Using GPAW and TASK, we calculated the minimum direct gaps for 14 crystals with the rock-salt structure, and the table shows the results. These calculations start from structures that had already been relaxed with another method, PBEsol. The mean atomic mass is not a calculated result. It follows directly from each crystal's formula.

| crystal | mean atomic mass (u) | minimum direct gap (eV) |
|---|---|---|
| RbF | 52.2 | 9.42 |
| BaTe | 132.5 | 3.21 |
| PbTe | 167.4 | 1.58 |
| NaF | 21.0 | 10.35 |
| CsF | 76.0 | 8.00 |
| MgS | 28.2 | 6.54 |
| CaTe | 83.8 | 3.82 |
| SrTe | 107.6 | 3.81 |
| PbS | 119.6 | 1.26 |
| BeSe | 44.0 | 4.53 |
| KF | 29.0 | 10.07 |
| BaO | 76.7 | 3.22 |
| BaSe | 108.2 | 3.55 |
| CaSe | 59.5 | 4.31 |

NaF has the largest minimum direct gap in the table, at 10.35 eV, and PbS the smallest, at 1.26 eV. Look down the table and a trend appears: crystals whose mean atomic mass is higher usually have a minimum direct gap that is smaller. Compare RbF with MgS. RbF has a higher mean atomic mass, 52.2 u against 28.2 u, and still its minimum direct gap, at 9.42 eV, is larger than that of MgS, at 6.54 eV. CsF and BeSe break the pattern too: CsF has the higher mean atomic mass (76.0 u against 44.0 u), yet its minimum direct gap is larger than that of BeSe (8.00 eV against 4.53 eV). Averaged over the 4 crystals that contain fluorine, the minimum direct gap is 9.46 eV. Averaged over all the others, it is 3.58 eV. Although the mean atomic mass of CsF (76.0 u) is close to that of BaO (76.7 u), the two differ clearly in minimum direct gap: 8.00 eV for CsF, 3.22 eV for BaO. Down the group, the minimum direct gap drops steadily: CaTe 3.82 eV, SrTe 3.81 eV, BaTe 3.21 eV.